Overview of crystals that contain magnesium with calculated volume per atom and density of states near the Fermi level

The table lists the volume per atom and density of states near the Fermi level of 6 crystals that contain magnesium, calculated with LDA in VASP.

```
crystal             volume per atom (Å³)  DOS within 0.2 eV of the Fermi level (states/eV per atom)
Mg2SnPF3 (P4/mmm)                   16.9                                                       0.12
Mg2SnPI3 (P4/mmm)                   28.4                                                       0.14
Mg2SnPCl3 (P4/mmm)                  22.0                                                       0.14
Mg2SnPBr3 (P4/mmm)                  24.3                                                       0.15
Mg4Bi2Se (P4/mmm)                   27.0                                                       0.37
Mg2Cu3Ag (R-3m)                     14.5                                                       0.40
```

Mg2SnPF3 marks the lower end of the density of states near the Fermi level values with 0.12 states/eV per atom, and Mg2Cu3Ag the upper end with 0.40 states/eV per atom. The volume per atom does not follow the density of states near the Fermi level in any clear way here.